For 14 crystals that contain lithium, SevenNet calculations at the SevenNet-l3i5 level give the mean nearest-neighbour distance and density shown below. Mean atomic mass comes from the formula, not from the calculations.

```json
[
  {"crystal": "Ba3Na2SrLi2H12 (P-4m2)", "mean nearest-neighbour distance (Å)": 2.1313, "mean atomic mass (u)": 28.6, "density (g/cm³)": 3.496},
  {"crystal": "LiNbO2 (P-6m2)", "mean nearest-neighbour distance (Å)": 2.0848, "mean atomic mass (u)": 33.0, "density (g/cm³)": 5.301},
  {"crystal": "Li2AlGaO4 (Pc)", "mean nearest-neighbour distance (Å)": 1.8479, "mean atomic mass (u)": 21.8, "density (g/cm³)": 3.346},
  {"crystal": "SrLi2TaNbO7 (I4mm)", "mean nearest-neighbour distance (Å)": 2.0496, "mean atomic mass (u)": 40.6, "density (g/cm³)": 5.465},
  {"crystal": "K2NaLiTa4O12 (Amm2)", "mean nearest-neighbour distance (Å)": 2.0724, "mean atomic mass (u)": 51.2, "density (g/cm³)": 6.572},
  {"crystal": "SrLi2Nb2O7 (I4/mmm)", "mean nearest-neighbour distance (Å)": 2.0632, "mean atomic mass (u)": 33.3, "density (g/cm³)": 4.462},
  {"crystal": "LiGaSe2 (R3m)", "mean nearest-neighbour distance (Å)": 2.4081, "mean atomic mass (u)": 58.7, "density (g/cm³)": 4.007},
  {"crystal": "BaSrLiReO6 (F-43m)", "mean nearest-neighbour distance (Å)": 2.1219, "mean atomic mass (u)": 51.4, "density (g/cm³)": 6.415},
  {"crystal": "Li5SbO5 (C2/m)", "mean nearest-neighbour distance (Å)": 2.0015, "mean atomic mass (u)": 21.5, "density (g/cm³)": 3.531},
  {"crystal": "Li2ZrO3 (C2/c)", "mean nearest-neighbour distance (Å)": 2.1063, "mean atomic mass (u)": 25.5, "density (g/cm³)": 4.034},
  {"crystal": "LiNiClO6 (P312)", "mean nearest-neighbour distance (Å)": 1.8012, "mean atomic mass (u)": 21.9, "density (g/cm³)": 3.505},
  {"crystal": "LiAl4Cu3O8 (C2)", "mean nearest-neighbour distance (Å)": 1.8162, "mean atomic mass (u)": 27.1, "density (g/cm³)": 3.838},
  {"crystal": "Li2GaAu (F-43m)", "mean nearest-neighbour distance (Å)": 2.7170, "mean atomic mass (u)": 70.1, "density (g/cm³)": 7.544},
  {"crystal": "K5LiSe3 (P-62m)", "mean nearest-neighbour distance (Å)": 2.9544, "mean atomic mass (u)": 48.8, "density (g/cm³)": 2.291}
]
```

The largest mean nearest-neighbour distance belongs to K5LiSe3 (2.9544 Å), the smallest to LiNiClO6 (1.8012 Å). As mean nearest-neighbour distance rises, mean atomic mass mostly rises too. Against this tendency, the mean nearest-neighbour distance of Ba3Na2SrLi2H12 exceeds that of K2NaLiTa4O12 (2.1313 Å against 2.0724 Å), while its mean atomic mass is lower: 28.6 u against 51.2 u. Mean nearest-neighbour distance barely separates K2NaLiTa4O12 from Li2ZrO3 (2.0724 Å, 2.1063 Å). Mean atomic mass does: 51.2 u against 25.5 u.